Table of volume per atom and formation energy for crystals that contain tungsten

Here we collect 15 crystals that contain tungsten. For each, the volume per atom and formation energy were calculated with PBE, using CP2K.

```
crystal           structure  volume per atom (Å³)  formation energy (eV/atom)
Cd2WC2                 Imm2                19.340                       1.016
TaW                    Imma                16.957                      −0.098
Nb2W3                  C2/m                16.709                      −0.051
WP                 wurtzite                16.402                       0.120
TiAlW2              Heusler                15.669                       0.231
Al10CoW                 R-3                15.109                      −0.078
Na4WMoO8              F-43m                14.120                      −2.139
TiWSi4                 Amm2                14.108                      −0.178
Ni2WMoSi8              C222                13.341                       0.009
BaSrW2O6             P4/mmm                13.131                      −2.399
WN              zinc blende                12.542                       0.101
CoWP                   Pnma                12.156                      −0.409
NbW2O8                 Amm2                11.793                      −2.291
LiWO3      cubic perovskite                11.613                      −2.130
HfTi2WO8               Pmmm                11.412                      −2.811
```

Cd2WC2 has the highest formation energy of the table, 1.016 eV/atom. At the other end is HfTi2WO8, with −2.811 eV/atom. There is a general tendency for the volume per atom to be larger in crystals whose formation energy is higher.

Not every pair follows this. Although WN has a higher formation energy than TaW (0.101 eV/atom against −0.098 eV/atom), its volume per atom is smaller (12.542 Å³ against 16.957 Å³). The mean formation energy is −2.354 eV/atom among the 5 crystals that contain oxygen and 0.066 eV/atom among the rest.